**Work function and density of states near the Fermi level of films with (001) faces**

Here we look at 18 films with (001) faces. For each one, the work function and density of states near the Fermi level were calculated with WC, using GPAW. These calculations start from crystal structures that had been relaxed with another method, namely r2SCAN.

```
crystal       crystal structure    film  work function (eV)  DOS within 0.2 eV of the Fermi level (states/eV per atom)
Mo(001)                     bcc   9.4 Å               3.931                                                      1.016
Ti2Cu(001)               I4/mmm  21.2 Å               4.024                                                      1.185
VC(001)               rock salt  10.3 Å               4.292                                                      0.575
MnAl12(001)                Im-3   7.4 Å               4.003                                                      0.421
ZrSi(001)                  Pnma  10.6 Å               3.892                                                      0.703
TaAg(001)                P4/nmm  18.1 Å               4.653                                                      1.081
TiCu2(001)                 Cmcm  10.9 Å               4.534                                                      0.702
ZrC(001)              rock salt  14.0 Å               4.063                                                      0.166
YAs(001)              rock salt  11.5 Å               4.034                                                      0.087
AlMoB(001)                 Cmcm   4.6 Å               4.380                                                      0.675
GeC(001)              rock salt  10.8 Å               4.516                                                      0.348
PdF2(001)                rutile   8.7 Å               5.427                                                      0.806
VO2(001)               P4_2/mnm   7.0 Å               4.354                                                      0.495
RhGe(001)                  Pnma  12.9 Å               4.551                                                      0.473
Ti2AlCu(001)             P2_1/m  22.5 Å               4.213                                                      1.082
TiIrSi2(001)             P2_1/m  12.0 Å               4.923                                                      0.560
NiAs2(001)                 Pnnm   8.9 Å               4.886                                                      0.499
AuSnSb(001)               P2_13  10.0 Å               4.372                                                      0.350
```

The largest work function in this table is that of PdF2(001), 5.427 eV, while the smallest is that of ZrSi(001), 3.892 eV. For these crystals, the work function and the density of states near the Fermi level do not appear to be related in any clear way. Two crystals can share nearly the same work function and still differ in density of states near the Fermi level: Ti2Cu(001) has 4.024 eV and 1.185 states/eV per atom, while ZrC(001) has 4.063 eV and 0.166 states/eV per atom.